Debye temperature and Young's modulus of crystals that contain sulfur

The Debye temperature and Young's modulus of 10 crystals that contain sulfur were calculated with PET-OMat-S, using UPET, and are given in the table.

| crystal | elastic Debye temperature (K) | Young's modulus (GPa) |
|---|---|---|
| Cd4Se3S (P3m1) | 189.7 | 42.1 |
| TaPb2BiS6 (C2/m) | 191.6 | 50.0 |
| In8Ge2Sb4SeS (Amm2) | 193.8 | 47.3 |
| Ag2SeS (R-3m) | 207.8 | 53.2 |
| Zn2Cd4Se3S3 (P3m1) | 220.3 | 49.7 |
| In2Cu2Se3S (C2) | 232.1 | 57.5 |
| Zn5HgS6 (Pm) | 302.7 | 77.6 |
| ZnBeTeS (Cm) | 336.4 | 90.9 |
| Mg3ZnBe2Cd2S8 (P2) | 349.0 | 69.4 |
| Ni2SeS (R3m) | 375.3 | 128.0 |

The Young's modulus of Ni2SeS, 128.0 GPa, is the highest in the table. That of Cd4Se3S, 42.1 GPa, is the lowest. Debye temperature tends to be higher where Young's modulus is higher. Compare TaPb2BiS6 and In8Ge2Sb4SeS. TaPb2BiS6 has a higher Young's modulus (50.0 GPa vs 47.3 GPa), but its Debye temperature is lower: 191.6 K vs 193.8 K.